None of the numbers below were measured. The effective electron mass and mean nearest-neighbour distance of these 7 crystals that contain aluminium were calculated with PBE in Quantum ESPRESSO. The mean atomic mass is not a calculated result. It follows directly from each crystal's formula.

```
crystal     structure  electron mass (mₑ)  mean atomic mass (u)  mean nearest-neighbour distance (Å)
InAlN2           P3m1               0.127                    42                                 1.99
Y2Sc2Al3N7       R-3m               0.314                    32                                 2.20
Al2AsP            R3m               0.326                    40                                 2.41
Al3InO6            Cm               0.344                    29                                 1.85
Sc4Al2InN7        R3m               0.482                    32                                 2.19
ScAlGaN3         Imm2               0.510                    31                                 2.09
NbAlO4         I4_1/a               1.828                    31                                 1.83
```

No crystal in the table exceeds the effective electron mass of NbAlO4, at 1.828 mₑ, and none falls below that of InAlN2, at 0.127 mₑ. Here mean atomic mass and effective electron mass pull in opposite directions. Where the mean atomic mass is higher, the effective electron mass is usually smaller. ScAlGaN3 and Al3InO6 go against this trend. ScAlGaN3 has the higher mean atomic mass (31 u against 29 u), yet its effective electron mass is larger, at 0.510 mₑ against 0.344 mₑ.